Results for films with (11-20) faces: minimum direct gap and ionisation energy

All values below come from PBE+D3(BJ) calculations in CP2K 2026.2 and give the minimum direct gap and ionisation energy of 8 films with (11-20) faces. The crystal structures come from an earlier relaxation with PBEsol.

| crystal | crystal structure | film | minimum direct gap (eV) | ionisation energy (eV) |
|---|---|---|---|---|
| NaSbTeSe(11-20) | R3m | 10.6 Å | 0.832 | 4.6 |
| In5Sb2As3(11-20) | R3m | 4.4 Å | 1.581 | 5.0 |
| HgZnTe2(11-20) | R3m | 6.7 Å | 1.124 | 5.0 |
| SiC(11-20) | wurtzite | 10.8 Å, H-capped | 2.849 | 5.0 |
| Hg2TeSe(11-20) | P3m1 | 6.7 Å | 1.266 | 5.2 |
| MgZnO2(11-20) | R3m | 8.1 Å | 2.040 | 5.6 |
| AlBiO3(11-20) | R-3 | 5.0 Å | 2.698 | 5.9 |
| NaLiCl2(11-20) | R-3m | 7.5 Å | 4.754 | 6.6 |

Of all entries, NaLiCl2(11-20) has the largest minimum direct gap, 4.754 eV, and NaSbTeSe(11-20) the smallest, 0.832 eV. As a rule, where the ionisation energy is higher, the minimum direct gap is larger too. Not every pair follows the rule. The ionisation energy of Hg2TeSe(11-20) is higher than that of SiC(11-20), 5.2 eV against 5.0 eV, yet its minimum direct gap, 1.266 eV, is smaller than that of SiC(11-20), 2.849 eV. Of the crystals listed, 3 contain tellurium. Their mean minimum direct gap is 1.074 eV, that of the others 2.784 eV.